For this part of the work we calculated the maximum atomic spin moments of 10 crystals of three elements, using PBE as implemented in SIESTA 5.4.2, and the results are collected in the table below. Structural relaxation had already been carried out with PBEsol before these values were calculated. The mean atomic mass depends only on the formula, so it is not an outcome of the calculations.

```
crystal             mean atomic mass (u)  max. spin moment of an atom (μB)
MnGeO3 (R-3)                        35.1                               4.5
Fe2CoPd (P4mm)                      69.3                               3.0
Ta3FeS6 (P6_322)                    79.1                               0.4
Co5CuPt2 (P3m1)                     93.5                               1.9
LiVSe2 (R-3m)                       54.0                               2.0
FePdSn4 (I422)                     106.2                               1.8
YFeO3 (R-3c)                        38.5                               2.6
Cs2IrCl6 (Fm-3m)                    74.5                               0.6
CdFe2O4 (I4_1/amd)                  41.2                               3.7
K2CoSe2 (Ibam)                      59.0                               2.2
```

As the mean atomic mass becomes higher, the maximum atomic spin moment generally becomes smaller, though a few crystals may depart from this pattern. Against this trend, Fe2CoPd combines a higher mean atomic mass than LiVSe2 (69.3 u versus 54.0 u) with a maximum atomic spin moment that is larger (3.0 μB versus 2.0 μB).